This report covers 16 germanium-doped crystals that contain arsenic. For each of them I calculated the substitution energy and distance to the site's neighbours with PET-OMat-S in UPET 0.3.1, and the table gives the values.

\begin{tabular}{lrrrr}
\hline
crystal & crystal structure & defect & substitution energy (eV) & mean distance to neighbours (Å) \\
\hline
Na3AsS4 & I-43m & Ge-doped, cell of 32 atoms & -0.071 & 2.2373 \\
Al6AsP5 & Cm & Ge-doped, cell of 36 atoms & 2.169 & 2.4334 \\
Na2Mn2SbAs & P4mm & Ge-doped, cell of 24 atoms & 0.024 & 2.4335 \\
Al2AsP & P-4m2 & Ge-doped, cell of 32 atoms & 2.017 & 2.4506 \\
Al3AsP2 & P3m1 & Ge-doped, cell of 24 atoms & 1.781 & 2.4701 \\
Ga4As3P & P-43m & Ge-doped, cell of 32 atoms & 0.993 & 2.4732 \\
Ga5InAs3P3 & Pm & Ge-doped, cell of 24 atoms & 1.183 & 2.4753 \\
Al3GaSb2AsP & Pm & Ge-doped, cell of 32 atoms & 0.572 & 2.4778 \\
Al2SbAs & P-4m2 & Ge-doped, cell of 32 atoms & 1.263 & 2.4917 \\
GaAs & wurtzite & Ge-doped, cell of 36 atoms & 0.931 & 2.5076 \\
AlIn2As3 & Imm2 & Ge-doped, cell of 30 atoms & 1.161 & 2.5204 \\
AlIn2AsP2 & P3m1 & Ge-doped, cell of 24 atoms & 1.328 & 2.5248 \\
In5AsP4 & R3m & Ge-doped, cell of 30 atoms & 1.235 & 2.6252 \\
ZrCuSiAs & P4/nmm & Ge-doped, cell of 32 atoms & 0.516 & 2.6333 \\
Mg2CuAgAs2 & P-4m2 & Ge-doped, cell of 24 atoms & 0.552 & 2.7508 \\
Mg4PbAs2P2 & P4/mmm & Ge-doped, cell of 36 atoms & 0.234 & 3.1606 \\
\hline
\end{tabular}

Of the crystals in the table, Ge-doped Al6AsP5 has the highest substitution energy (2.169 eV) and Ge-doped Na3AsS4 the lowest substitution energy (−0.071 eV). Knowing the substitution energy of a crystal here tells me little about its distance to the site's neighbours. The mean substitution energy differs between the two groups, at 1.470 eV for the 7 crystals that contain aluminium and 0.622 eV for all others. I treat the defects as neutral, with energies for atoms exchanged with the pure elements.